We calculated lattice parameter a, formation energy and density for 10 crystals of space group I-4m2 that contain platinum with PBEsol, using the unnamed code, and put the results in the table below. Just to be clear, the mean atomic mass comes from the formula, not from the calculations.

| crystal | a (Å) | formation energy (eV/atom) | mean atomic mass (u) | density (g/cm³) |
|---|---|---|---|---|
| Cu2PtRh | 3.7316 | 0.009 | 106.27 | 13.606 |
| PtGe | 4.9112 | -0.089 | 133.86 | 13.283 |
| PdPtSi | 4.0335 | -0.725 | 109.86 | 12.040 |
| HfPtRuSi2 | 3.9282 | -0.832 | 106.16 | 11.582 |
| AlCu2Pt | 3.7368 | -0.486 | 87.29 | 11.274 |
| SmGa3Pt | 4.1406 | -0.688 | 110.92 | 9.912 |
| CeGa3Pt | 4.1553 | -0.685 | 108.87 | 9.867 |
| ZrPtRuSi2 | 3.9360 | -0.917 | 88.71 | 9.590 |
| YGa3Pt | 4.0474 | -0.737 | 98.63 | 9.224 |
| TiPtRuSi2 | 3.9037 | -0.671 | 80.04 | 8.905 |

Of all the crystals listed, PtGe comes out with the largest lattice parameter a, 4.9112 Å, while Cu2PtRh has the smallest, 3.7316 Å. In most cases, a crystal with a larger lattice parameter a also has a higher mean atomic mass. One exception is ZrPtRuSi2 against Cu2PtRh: ZrPtRuSi2 has the larger lattice parameter a (3.9360 Å versus 3.7316 Å), but its mean atomic mass is lower, 88.71 u versus 106.27 u.